**Table of Young's modulus and elastic constant C44 for crystals that contain cadmium**

The following table gives calculated Young's modulus and elastic constant C44 for 17 crystals that contain cadmium. The calculations used PBEsol as implemented in GPAW.

```
crystal                Young's modulus (GPa)  C44 (GPa)
Cd2PI (P3m1)                           23.31        2.8
Mg3CdTe4 (P-43m)                       33.01       17.1
Cd2HgTe2S (P3m1)                       38.65       12.3
Cd2HgTe2Se (I-4m2)                     39.23       20.6
HgCdSe2 (P-4m2)                        40.27       21.9
Cd2HgTeS2 (P3m1)                       40.35       12.6
ZnCd2Te2Se (P3m1)                      41.98       14.6
LiCdBi (half-Heusler)                  46.79       22.7
CdPbTe2 (R-3m)                         50.40       23.8
BeCd2Se3 (P3m1)                        51.17       16.9
CdSnO2 (I4mm)                          62.00       21.0
Ga2CdPbAs4 (I-42m)                     72.18       36.7
YCd (CsCl type)                        77.07       47.2
CdF2 (fluorite)                        84.45       20.1
CdSiAs2 (I-42d)                        84.46       44.2
Mg2ZnCdO4 (P4/mmm)                    206.83       87.2
MgAl4CdO8 (F-43m)                     210.74      114.2
```

MgAl4CdO8 shows the highest elastic constant C44 in the table (114.2 GPa), while Cd2PI shows the lowest elastic constant C44 (2.8 GPa). The Young's modulus and the elastic constant C44 tend to rise together in this table. One departure from the trend concerns BeCd2Se3 and HgCdSe2. The Young's modulus is 51.17 GPa for BeCd2Se3 and 40.27 GPa for HgCdSe2, while the elastic constant C44 is 16.9 GPa and 21.9 GPa respectively, so the elastic constant C44 of BeCd2Se3 is lower. Another counterexample is CdF2, whose Young's modulus is higher than that of CdPbTe2 (84.45 GPa against 50.40 GPa), while its elastic constant C44, at 20.1 GPa, is lower than the 23.8 GPa of CdPbTe2. The mean elastic constant C44 is 74.1 GPa for the 3 crystals that contain oxygen and 22.4 GPa for all other crystals in the table.